The table lists the minimum direct gap, effective electron mass and volume per atom of 10 crystals of four elements, calculated with r2SCAN+D3(BJ) in VASP 6.6.1.

```json
[
  {"crystal": "Al3B3PN5 (Cm)", "minimum direct gap (eV)": 2.04, "electron mass (mₑ)": 0.8, "volume per atom (Å³)": 12.1},
  {"crystal": "SeC2S2N2 (Pnma)", "minimum direct gap (eV)": 2.60, "electron mass (mₑ)": 0.8, "volume per atom (Å³)": 19.0},
  {"crystal": "HfSn2SeS5 (P3m1)", "minimum direct gap (eV)": 1.60, "electron mass (mₑ)": 0.5, "volume per atom (Å³)": 23.3},
  {"crystal": "CuSbP2Se6 (C2)", "minimum direct gap (eV)": 1.18, "electron mass (mₑ)": 0.6, "volume per atom (Å³)": 24.4},
  {"crystal": "Ga5In3Se6S2 (P3m1)", "minimum direct gap (eV)": 1.22, "electron mass (mₑ)": 0.2, "volume per atom (Å³)": 25.6},
  {"crystal": "Ga4In4Se7S (Pm)", "minimum direct gap (eV)": 0.94, "electron mass (mₑ)": 0.1, "volume per atom (Å³)": 26.6},
  {"crystal": "ScSbTe2Se (P2_1/m)", "minimum direct gap (eV)": 1.13, "electron mass (mₑ)": 0.7, "volume per atom (Å³)": 30.2},
  {"crystal": "In4Te2SeS (Cm)", "minimum direct gap (eV)": 0.57, "electron mass (mₑ)": 0.1, "volume per atom (Å³)": 31.9},
  {"crystal": "ScBiSb2Te6 (R3m)", "minimum direct gap (eV)": 0.76, "electron mass (mₑ)": 0.2, "volume per atom (Å³)": 32.6},
  {"crystal": "Na2La2BiCl5 (I4/mmm)", "minimum direct gap (eV)": 0.30, "electron mass (mₑ)": 0.2, "volume per atom (Å³)": 34.4}
]
```

- The volume per atom generally runs against the minimum direct gap: a larger minimum direct gap mostly comes with a smaller volume per atom.
- The tendency does not hold for SeC2S2N2 and Al3B3PN5. With 2.60 eV against 2.04 eV, SeC2S2N2 leads in minimum direct gap, while its volume per atom of 19.0 Å³ is larger than the 12.1 Å³ of Al3B3PN5.
- The mean volume per atom is 31.6 Å³ among the 3 crystals that contain tellurium and 23.6 Å³ among the others.
- Of all entries, Na2La2BiCl5 has the largest volume per atom, 34.4 Å³, and Al3B3PN5 the smallest, 12.1 Å³.